Table: mean nearest-neighbour distances for crystals that contain nitrogen

Runs with LDA in CP2K give the mean nearest-neighbour distances of 15 crystals that contain nitrogen shown below. Mean atomic masses come from the chemical formulas, not from the calculations. Whether every crystal listed can be made remains open, since calculations of this kind do not show it. Some exist only on paper.

```
crystal            mean nearest-neighbour distance (Å)  mean atomic mass (u)
CdSiSbN (P3m1)                                   2.054                 69.07
Al2In3As3N2 (Cm)                                 2.168                 65.12
RbYCdN2 (P-4m2)                                  2.443                 62.96
Ga3SbPN (P3m1)                                   2.199                 62.65
Sb4N3F3 (C2/m)                                   2.188                 58.61
Zr2CN (Pnnm)                                     2.281                 52.12
Al3BSb2N2 (Pm)                                   1.972                 45.41
ZrCrN2 (P4/mmm)                                  2.159                 42.81
Sc3InN4 (Pmm2)                                   2.112                 38.21
ScAl4GaIn2N8 (Cm)                                1.920                 35.27
Al3In2BN6 (P3m1)                                 1.826                 33.79
Al7InP4N4 (Cm)                                   2.024                 30.23
ScBN2 (Pmn2_1)                                   1.641                 20.95
AlN (P4_2/mnm)                                   1.848                 20.49
AlB2N3 (Cm)                                      1.527                 15.10
```

A larger mean nearest-neighbour distance mostly goes with a higher mean atomic mass. Compare Zr2CN with CdSiSbN: the mean nearest-neighbour distance of Zr2CN is larger at 2.281 Å (against 2.054 Å), but its mean atomic mass of 52.12 u is lower than the 69.07 u of CdSiSbN.